This brief covers 10 crystals of three elements. For each, it gives bulk modulus and formation energy. The values come from LDA calculations run in CP2K.

```
crystal           bulk modulus (GPa)  formation energy (eV/atom)
In2IBr (Amm2)                     25                     −0.8081
GeSn2Se6 (P-31m)                  38                     −0.2485
GaInSb2 (P3m1)                    50                     −0.0980
CdSnAs2 (I-42d)                   59                     −0.0892
Cd5Se2S3 (I-4m2)                  61                     −0.6089
In4As3P (Amm2)                    62                     −0.2063
ScAlP2 (P3m1)                     76                     −0.7340
Al4GaP5 (Imm2)                    89                     −0.5947
SiSnC (C2/m)                     115                      0.5165
MgSnN2 (R3m)                     126                     −0.4732
```

In this set, the bulk modulus does not follow the formation energy in any clear way. The highest formation energy belongs to SiSnC, at 0.5165 eV/atom. The lowest belongs to In2IBr, at −0.8081 eV/atom. Split the table by whether the crystals contain tin. The 4 that do average −0.0736 eV/atom in formation energy. The rest average −0.5083 eV/atom.